Using PBEsol as implemented in GPAW 26.7.0, the mean nearest-neighbour distance and density of states near the Fermi level were computed for 8 crystals that contain oxygen. The table summarizes these values.

| crystal | structure | mean nearest-neighbour distance (Å) | DOS within 0.2 eV of the Fermi level (states/eV per atom) |
|---|---|---|---|
| AsO2 | P4_2/mnm | 1.99 | 0.32 |
| TiVO3 | cubic perovskite | 2.06 | 0.77 |
| SbO2 | P4_2/mnm | 2.13 | 0.32 |
| AgAuO2 | Cmcm | 2.13 | 0.16 |
| Ba2TaFeO6 | P4/mmm | 2.14 | 0.24 |
| Ba2ReWO6 | Fm-3m | 2.16 | 0.33 |
| TaMoCO | P3m1 | 2.17 | 0.52 |
| BiO2 | P4_2/mnm | 2.22 | 0.37 |

The mean nearest-neighbour distance does not follow the density of states near the Fermi level in any evident way here.